Crystals of space group P3m1: density and lattice parameter a

Here are 9 crystals of space group P3m1. The density and lattice parameter a in each row come from revPBE+D3 calculations run in SIESTA.

\begin{tabular}{lrr}
\hline
crystal & density (g/cm³) & a (Å) \\
\hline
Zn3TeSeS & 5.2 & 4.0348 \\
Al2InBi3 & 6.3 & 4.6172 \\
MgHg2Te2Se & 6.5 & 4.5428 \\
Cd2AsI & 5.3 & 4.5041 \\
MgZnO2 & 4.1 & 3.3062 \\
Al2InAs3 & 4.3 & 4.1383 \\
MgZn2Te2Se & 4.8 & 4.3155 \\
MgCd2Te2Se & 5.0 & 4.5039 \\
CaZnO2 & 3.8 & 3.5239 \\
\hline
\end{tabular}

The density ranges from 3.8 g/cm³ for CaZnO2 up to 6.5 g/cm³ for MgHg2Te2Se. Crystals with a higher density mostly have a larger lattice parameter a too.

Zn3TeSeS and MgZn2Te2Se go against this. Zn3TeSeS has the higher density, 5.2 g/cm³ to 4.8 g/cm³, while its lattice parameter a of 4.0348 Å is smaller than the 4.3155 Å of MgZn2Te2Se. The density rises steadily down the group: MgZn2Te2Se 4.8 g/cm³, MgCd2Te2Se 5.0 g/cm³, MgHg2Te2Se 6.5 g/cm³. If we group by whether the crystals contain zinc, the 4 that do average 4.5 g/cm³ in density, and the others 5.5 g/cm³.